### Computed formation energy, minimum direct gap and effective electron mass for crystals of space group P2_1

Using PBE as implemented in GPAW, we obtain the formation energy, minimum direct gap and effective electron mass of 11 crystals of space group P2_1, shown in the table.

```
crystal   formation energy (eV/atom)  minimum direct gap (eV)  electron mass (mₑ)
NaAgGeS3                      -0.538                    1.298               0.277
LiAgGeS3                      -0.575                    1.541               0.324
KAgGeS3                       -0.584                    1.705               0.417
SiGeS4                        -0.385                    1.878               1.268
LuNbO4                        -3.050                    2.959               2.079
LuTaO4                        -3.131                    3.325               1.849
ZnTl2Br4                      -0.987                    3.531               0.912
CsAsH2O4                      -1.339                    3.921               0.574
ZnTl2Cl4                      -1.140                    3.992               0.854
BaSnF4                        -3.055                    4.269               0.967
HfSiO4                        -2.920                    4.699               0.657
```

- Crystals with a larger minimum direct gap tend to have a lower formation energy, although the trend is not strict.
- ZnTl2Cl4 departs from this trend: its minimum direct gap is larger than that of LuNbO4 (3.992 eV against 2.959 eV), yet its formation energy is higher (-1.140 eV/atom against -3.050 eV/atom).
- The comparison of HfSiO4 with LuTaO4 yields another exception. Here HfSiO4 shows the larger minimum direct gap, 4.699 eV against 3.325 eV, and nonetheless its formation energy is higher, -2.920 eV/atom against -3.131 eV/atom.
- The highest formation energy belongs to SiGeS4, with -0.385 eV/atom. At the other end, the formation energy of LuTaO4 is lowest, with -3.131 eV/atom.
- Along LiAgGeS3 -0.575 eV/atom, NaAgGeS3 -0.538 eV/atom, KAgGeS3 -0.584 eV/atom, one element descends its group, while the formation energy follows no consistent direction.
- Separating the 4 crystals that contain germanium from the rest gives mean values of formation energy of -0.520 eV/atom and -2.232 eV/atom, respectively.

The results do not reveal which of these crystals can be produced. Several of them remain purely theoretical.